## Calculated formation energy and mean nearest-neighbour distance of crystals that contain sulfur

Listed here are 12 crystals that contain sulfur together with their formation energy and mean nearest-neighbour distance, each calculated with LDA in VASP 6.6.1.

| crystal | structure | formation energy (eV/atom) | mean nearest-neighbour distance (Å) |
|---|---|---|---|
| Zn5CdS3O3 | P3m1 | -1.1239 | 2.06 |
| Ga2S3 | Cc | -0.7649 | 2.23 |
| Au2GeS3 | Cc | -0.1271 | 2.27 |
| RuS2 | rutile | -0.4753 | 2.29 |
| SiGeSn2S8 | Cmm2 | -0.3036 | 2.34 |
| NbWS4 | P-6m2 | -1.1159 | 2.42 |
| ThS3 | P2_1/m | -1.6457 | 2.45 |
| Ti2Se3S | P3m1 | -1.2302 | 2.47 |
| VReTe2S2 | P-6m2 | -0.4607 | 2.52 |
| K2PtS2 | Immm | -1.0721 | 2.67 |
| Ge3SeS2 | P-3m1 | -0.3043 | 2.68 |
| In2TeS | Fmmm | -0.3324 | 2.78 |

In2TeS shows the largest mean nearest-neighbour distance, 2.78 Å, whereas Zn5CdS3O3 shows the smallest, 2.06 Å. No clear relation between the formation energy and the mean nearest-neighbour distance is apparent in this table.